For 8 sheets that contain hafnium we have calculated the layer spacing, work function and mean nearest-neighbour distance with PBE+D3(BJ), using VASP, and the results are collected in the following table.

| crystal | form | layer spacing (Å) | work function (eV) | mean nearest-neighbour distance (Å) |
|---|---|---|---|---|
| HfTe2 | parallel, Te over a deeper Te | 6.62 | 4.749 | 2.874 |
| HfTaSe4 | 2 layers | 6.11 | 4.838 | 2.614 |
| Hf3TaSe8 | 2 layers | 6.10 | 5.004 | 2.636 |
| ZrHfSe6 | 2 layers | 9.25 | 5.176 | 2.574 |
| HfTiSe4 | 3 layers | 6.01 | 5.311 | 2.583 |
| HfTiSe2S2 | 2 layers | 5.86 | 5.499 | 2.494 |
| HfVS4 | 2 layers | 5.62 | 5.841 | 2.408 |
| HfSnSe2S2 | 4 layers | 6.03 | 5.923 | 2.600 |

As a broad tendency, the crystals with the larger work function are those with the smaller layer spacing, but the tendency admits exceptions. Compare ZrHfSe6 with HfTaSe4. The work function is 5.176 eV for ZrHfSe6 and 4.838 eV for HfTaSe4, so that of ZrHfSe6 is larger. Even so, the layer spacing of ZrHfSe6, 9.25 Å, is larger than that of HfTaSe4, 6.11 Å. The comparison of HfSnSe2S2 with HfTiSe2S2 likewise runs against the trend. The work function of HfSnSe2S2 is larger (5.923 eV versus 5.499 eV), but its layer spacing of 6.03 Å is larger than the 5.86 Å of HfTiSe2S2. Of all the crystals in the table, ZrHfSe6 has the largest layer spacing, 9.25 Å, and HfVS4 the smallest, 5.62 Å.